Density of states near the Fermi level and work function of films that contain aluminium

The table lists density of states near the Fermi level and work function for 13 films that contain aluminium, calculated at the optB88-vdW level with CP2K. The underlying crystal structures were obtained by relaxation with PBEsol.

```
crystal	crystal structure	film	DOS within 0.2 eV of the Fermi level (states/eV per atom)	work function (eV)
Na3Zr3Al2(0001)	–	10 Å, Na at the surface	0.94	3.391
AlInPt2(110)	–	9 Å, In at the surface	0.47	4.212
Zn2Al3(001)	Immm	14.1 Å	0.34	4.299
Zr3Al(0001)	–	10 Å, Zr at the surface	1.50	4.313
Zr3Hf3Al2(0001)	–	10 Å, Hf at the surface	1.45	4.392
Li3Al2(0001)	R-3m	14.0 Å	0.43	4.403
TiAl4Mo(001)	C2/m	18.1 Å	0.48	4.443
Zr3Nb3Al2(0001)	–	10 Å, Nb at the surface	1.12	4.496
NbAl12(001)	Im-3	3.8 Å	0.68	4.532
AlGaPt2(110)	–	9 Å, Ga at the surface	0.44	4.896
AlPt(110)	–	9 Å, Al at the surface	0.39	4.898
AlRu3(010)	Immm	4.3 Å	1.09	4.947
AlPt2Si(110)	–	9 Å, Si at the surface	0.41	5.130
```

- Extremes of density of states near the Fermi level: Zr3Al(0001) at 1.50 states/eV per atom and Zn2Al3(001) at 0.34 states/eV per atom.
- Here the density of states near the Fermi level does not follow the work function in any evident way.
- The work function barely separates AlGaPt2(110) (4.896 eV) from AlRu3(010) (4.947 eV), whereas the density of states near the Fermi level does: 0.44 states/eV per atom against 1.09 states/eV per atom.
- Crystals that contain zirconium (4 in total) average 1.25 states/eV per atom in density of states near the Fermi level, the others 0.53 states/eV per atom.